Calculated minimum direct gaps are given for 18 crystals that contain lead, using HSE06@PBE as implemented in GPAW. Crystal structures were relaxed beforehand with PBE. The formula alone determines the mean atomic mass listed in the table.

| crystal | structure | minimum direct gap (eV) | mean atomic mass (u) |
|---|---|---|---|
| MgPbTeSe | R3m | 1.4 | 109.52 |
| BaAl4PbTe8 | P422 | 2.3 | 105.23 |
| PbSb2O6 | P-31m | 3.5 | 60.75 |
| BaPbO2 | P4/mmm | 1.4 | 94.13 |
| Pb2Bi2O5 | P2_1/c | 3.1 | 101.37 |
| Ca2PbF6 | P-3m1 | 6.3 | 44.59 |
| CdPb2SeS2 | P3m1 | 1.1 | 111.65 |
| BaHf2PbO6 | P4/mmm | 4.8 | 79.75 |
| CaAl4PbS8 | P422 | 4.3 | 43.69 |
| La2SnPbO6 | R-3 | 4.2 | 69.97 |
| MgBe2Pb2S5 | C2/m | 1.9 | 61.70 |
| HfSnPb2O6 | P4/mmm | 3.6 | 80.76 |
| CdPbSeS | Cm | 2.1 | 107.66 |
| SrZr2PbO6 | P4/mmm | 4.5 | 57.33 |
| ZrSnPb2O6 | P4/mmm | 3.5 | 72.03 |
| Ge3Pb2C5 | C2 | 1.7 | 69.23 |
| SrHfSnPbO6 | Pmmm | 4.6 | 68.80 |
| Pb8Te7Se | C2/m | 1.1 | 164.36 |

La2SnPbO6 and Ge3Pb2C5 have nearly equal mean atomic masses (69.97 u and 69.23 u) but clearly different minimum direct gaps (4.2 eV and 1.7 eV). Where the mean atomic mass is higher, the minimum direct gap is usually smaller. An exception is BaHf2PbO6, whose mean atomic mass of 79.75 u exceeds that of PbSb2O6 (60.75 u), yet whose minimum direct gap (4.8 eV) is larger than that of PbSb2O6 (3.5 eV). The trend is also broken by HfSnPb2O6, whose mean atomic mass (80.76 u) is higher than that of MgBe2Pb2S5 (61.70 u) but whose minimum direct gap (3.6 eV) is larger than the 1.9 eV found for MgBe2Pb2S5. Crystals that contain selenium (4 in total) have a mean minimum direct gap of 1.4 eV, against 3.5 eV for the others.